**Calculated lattice parameters a for crystals of space group P4/nmm**

I ran BEEF-vdW calculations in VASP 6.6.1 for 8 crystals of space group P4/nmm, and the table collects the resulting lattice parameters a. I include the mean atomic mass for reference. It depends only on the formula.

```
crystal	a (Å)	mean atomic mass (u)
LaMnGe	4.1333	88.83
FeCoPtMo	3.8064	101.45
TaWGe	3.7781	145.81
NiPtGe	3.6843	108.80
NiPdGe	3.6559	79.25
TaVGe	3.6100	101.51
TiTa	3.3135	114.41
TaWSi4	3.2457	79.52
```

There is no obvious pattern connecting the lattice parameter a with the mean atomic mass in this set. If I separate the 4 crystals that contain tantalum from the others, their mean lattice parameter a comes to 3.4868 Å, compared with 3.8200 Å. The largest lattice parameter a in the table belongs to LaMnGe, at 4.1333 Å, and the smallest to TaWSi4, at 3.2457 Å.